### Computed values: static permittivity, electronic permittivity and formation energy of crystals that contain tin

Here are 11 crystals that contain tin. For each one the table gives the static permittivity, electronic permittivity and formation energy. These are calculated values, from r2SCAN runs in the unnamed plane-wave code.

| crystal | structure | static relative permittivity | electronic relative permittivity | formation energy (eV/atom) |
|---|---|---|---|---|
| Sc2SiSnO7 | Cm | 10.8 | 3.48 | −3.02 |
| Si3SnO8 | C2/m | 13.4 | 3.50 | −2.53 |
| WSnO5 | Pmc2_1 | 8.1 | 3.58 | −1.81 |
| GeSnO4 | I4_1md | 15.2 | 4.13 | −1.79 |
| HfSnO4 | Pnc2 | 15.6 | 4.26 | −2.80 |
| Hf3SnO8 | P2 | 18.6 | 4.32 | −3.29 |
| BaSnO3 | R-3c | 18.3 | 4.35 | −2.46 |
| Mg4Si2GeSnN8 | P1 | 8.9 | 4.55 | −0.97 |
| SiGeSnN4 | Pm | 10.3 | 4.91 | −0.30 |
| Ge3SnSe2S6 | P1 | 8.5 | 5.54 | −0.40 |
| Mg2GeSnP4 | I-4 | 10.7 | 8.27 | −0.40 |

Here static permittivity and formation energy mostly move in opposite directions. A higher static permittivity usually comes with a lower formation energy. Mg2GeSnP4 and WSnO5 break the pattern. With 10.7 against 8.1, Mg2GeSnP4 has the higher static permittivity. Its formation energy of −0.40 eV/atom is higher than the −1.81 eV/atom of WSnO5. BaSnO3 and Sc2SiSnO7 also break the pattern. BaSnO3 has the higher static permittivity, at 18.3 against 10.8. Yet its formation energy is higher: −2.46 eV/atom against −3.02 eV/atom. For the 7 crystals that contain oxygen, the static permittivity averages 14.3. For all the others it averages 9.6. Of all the crystals here, Hf3SnO8 has the highest static permittivity: 18.6. At the other end sits WSnO5, with 8.1.